Crystals of space group Fmm2: mean nearest-neighbour distance and Poisson's ratio from calculations

For 6 crystals of space group Fmm2 we calculated the mean nearest-neighbour distance and Poisson's ratio with SevenNet-0 in SevenNet 0.13.0, and the table collects the results.

| crystal | mean nearest-neighbour distance (Å) | Poisson's ratio |
|---|---|---|
| MgCu2SiSe2S2 | 2.2808 | 0.36 |
| MgAg2GeSe2S2 | 2.4126 | 0.39 |
| GaIn3As2P2 | 2.4997 | 0.31 |
| Co3Ir5Mo8 | 2.6730 | 0.42 |
| CuAg6Pd5Sn4 | 2.8352 | 0.43 |
| Zr5HfAgAu2 | 3.0101 | 0.41 |

The mean nearest-neighbour distance and the Poisson's ratio mostly go up together here. Where the mean nearest-neighbour distance is larger, the Poisson's ratio is usually higher too. One pair that breaks the pattern is GaIn3As2P2 and MgCu2SiSe2S2. The mean nearest-neighbour distance of GaIn3As2P2 is 2.4997 Å and that of MgCu2SiSe2S2 is 2.2808 Å, yet the Poisson's ratio of GaIn3As2P2, 0.31, is lower than the 0.36 of MgCu2SiSe2S2. For the 3 crystals that contain silver, the Poisson's ratio averages 0.41, compared with 0.36 for the remaining ones.